# Formation energy, volume per atom and Debye temperature for a set of crystals of four elements

The following table collects the calculated formation energy, volume per atom and Debye temperature of 20 crystals of four elements. The calculations were carried out in UPET 0.3.1 at the PET-OMat-S level.

```
crystal,structure,formation energy (eV/atom),volume per atom (Å³),elastic Debye temperature (K)
CrFeCN,P3m1,0.029,9.52,352.4
HfCr2AlN4,P2/m,-0.958,9.53,700.8
Sc2AlGaN4,Cm,-1.233,10.42,757.8
Zr2Ti3MoN6,Cm,-1.512,10.60,659.8
Hf2NbMo3N6,P-62m,-0.914,10.83,630.0
Mg2Co3Ni3C2,Pmmm,-0.134,10.85,539.5
ZrNb2CN2,P3m1,-1.034,11.59,616.3
TaNb2W5C6,Pm,-0.178,11.81,447.9
Zr2Nb2MoC5,R-3m,-0.558,11.82,669.5
NbCo4Ir2W,Amm2,-0.252,13.02,439.7
VCo2SiGe,Cmcm,-0.166,13.12,313.9
Al3CoPtRh,Immm,-0.862,13.35,388.5
TiNi2RuSi8,P2/m,-0.277,14.55,465.4
Ti5Nb2NiSi8,Pm,-0.606,14.93,440.1
Nb3AlNiMo3,Pmm2,-0.107,16.03,397.4
Ti4CoIr3Sb4,P-43m,-0.751,19.04,308.1
AlGa3InP5,R3m,-0.404,21.93,398.2
Cd6Te3Se2S,P31m,-0.522,32.37,167.8
Mg3Zn2CdTe6,P31m,-0.667,33.12,187.9
Mg2ZnHg2Te5,Cm,-0.500,34.35,161.8
```

The Debye temperature ranges from 161.8 K for Mg2ZnHg2Te5 to 757.8 K for Sc2AlGaN4. Crystals with a higher Debye temperature tend to have a smaller volume per atom. Of Zr2Nb2MoC5 and CrFeCN, it is Zr2Nb2MoC5 that has the higher Debye temperature (669.5 K, against 352.4 K for CrFeCN). Its volume per atom, however, is larger: 11.82 Å³ against 9.52 Å³. A mean Debye temperature of 172.5 K is found for the 3 crystals that contain tellurium, and one of 501.5 K for the rest.